The table below lists the electron affinity and minimum direct gap of 9 films that contain oxygen, all of which were calculated with optB88-vdW in SIESTA. As a preliminary step, the crystal structures had been relaxed with r2SCAN, and these structures were then used unchanged.

| crystal | crystal structure | film | electron affinity (eV) | minimum direct gap (eV) |
|---|---|---|---|---|
| MgHf2O5(001) | Cmcm | 5.2 Å | 2.1 | 3.8 |
| Y2O3(0001) | P-3m1 | 11.6 Å | 2.2 | 4.3 |
| TaInO4(001) | P2/c | 10.4 Å | 4.1 | 2.7 |
| Ba2MgSO6(110) | Fm-3m | 5.5 Å | 3.0 | 1.5 |
| MgZnO2(010) | Pmc2_1 | 5.6 Å | 3.1 | 2.2 |
| Sr2TiSnO6(100) | P4/mbm | 5.7 Å | 2.7 | 2.8 |
| Al4CO4(110) | Cmc2_1 | 9.6 Å | 4.2 | 0.2 |
| YClO(100) | P4/nmm | 7.7 Å | 2.3 | 4.6 |
| TaNO(001) | C2/m | 6.4 Å | 4.2 | 2.0 |

A general tendency emerges from the data, in that a smaller electron affinity is usually found in crystals with a larger minimum direct gap. An exception to the trend appears when TaInO4(001) is compared with Ba2MgSO6(110). The minimum direct gap of TaInO4(001), 2.7 eV, is larger than that of Ba2MgSO6(110), 1.5 eV, and still its electron affinity is larger, 4.1 eV against 3.0 eV. Within the table, YClO(100) has the largest minimum direct gap, at 4.6 eV, while Al4CO4(110) has the smallest, at 0.2 eV.